Maximum zone-centre phonon frequency without LO shift, density and minimum direct gap of crystals of space group Imm2

Calculated values of the maximum zone-centre phonon frequency without LO shift, density and minimum direct gap for 6 crystals of space group Imm2 are summarized below. The calculations used PBEsol as implemented in SIESTA 5.4.2.

```
crystal	max. phonon at Γ, no LO shift (cm⁻¹)	density (g/cm³)	minimum direct gap (eV)
Si4GeSn	463.78	3.657	0.27
AlIn2SbP2	372.57	4.534	0.33
TaNbN2	598.91	11.747	0.62
K2TiBr2Cl4	347.01	3.026	1.36
Rb2TiBr2Cl4	340.59	3.530	1.41
NaNO2	1313.47	2.149	2.51
```

As a rule, though not without exceptions, the crystals with the larger minimum direct gaps show the lower densities. An example that departs from the trend is TaNbN2. Its minimum direct gap of 0.62 eV lies above the 0.27 eV of Si4GeSn, yet its density is higher: 11.747 g/cm³ against 3.657 g/cm³. Among these crystals, TaNbN2 has the highest density, 11.747 g/cm³, and NaNO2 the lowest, 2.149 g/cm³.